This table covers band gaps for 15 crystals of space group I-4m2. The numbers come from calculations. They were run in CP2K 2026.2 with PBE+D3. The structures came from an earlier relaxation. That relaxation used PBEsol. The mean atomic mass is not a calculated result. It follows from the formula.

| crystal | mean atomic mass (u) | band gap (eV) |
|---|---|---|
| Al2BP3 | 26.28 | 0.881 |
| Al2GaP3 | 36.10 | 1.631 |
| Al5As2P3 | 37.77 | 1.467 |
| Al5In2P7 | 41.53 | 1.488 |
| Al2InP3 | 43.62 | 1.634 |
| Al2Ga2B3As7 | 53.59 | 0.676 |
| BaLiGaP2 | 55.19 | 0.392 |
| Ga5As2P3 | 59.14 | 1.196 |
| Al5In2As7 | 63.50 | 1.109 |
| AlCuAg2 | 76.57 | 0.000 |
| In5As2P3 | 81.69 | 0.211 |
| Al5In2Sb7 | 86.92 | 0.909 |
| InCuAg2 | 98.53 | 0.000 |
| CuAg2Sn | 99.50 | 0.000 |
| AlIn2Sb3 | 103.65 | 0.255 |

Compare the band gap with the mean atomic mass. Crystals with a larger band gap mostly have a lower mean atomic mass. This is a tendency, not a rule. Not every pair fits. Al2InP3 has the larger band gap, 1.634 eV compared with 0.881 eV for Al2BP3. Its mean atomic mass, 43.62 u, is higher than the 26.28 u of Al2BP3.